Calculations with WC in SIESTA supplied the densities of states near the Fermi level for the 7 crystals that contain zinc listed here. Before these calculations, the structures were relaxed with a different method, r2SCAN. No calculation was needed for the mean atomic mass, which is fixed by the composition of each crystal.

```
crystal             DOS within 0.2 eV of the Fermi level (states/eV per atom)  mean atomic mass (u)
ZnHg3Te4 (Cmmm)                                                          0.42                147.19
Sc2ZnGeO6 (P4/mmm)                                                       0.12                 32.39
ZnCd3Te4 (Cmmm)                                                          0.27                114.13
Zn4PbSe2S3 (I4mm)                                                        0.10                 72.28
Zn3As2 (Pn-3m)                                                           0.18                 69.20
ZnAl2GeO6 (P4/mmm)                                                       0.18                 28.80
ZnCd3Se4 (R-3m)                                                          0.30                 89.81
```

Broadly speaking, mean atomic mass and density of states near the Fermi level increase together in this table. One departure from the rule concerns Zn4PbSe2S3 and ZnAl2GeO6. Although Zn4PbSe2S3 has the higher mean atomic mass (72.28 u, compared with 28.80 u), its density of states near the Fermi level of 0.10 states/eV per atom is lower than the 0.18 states/eV per atom of ZnAl2GeO6. Among these crystals, ZnHg3Te4 has the highest density of states near the Fermi level, at 0.42 states/eV per atom, and Zn4PbSe2S3 the lowest, at 0.10 states/eV per atom.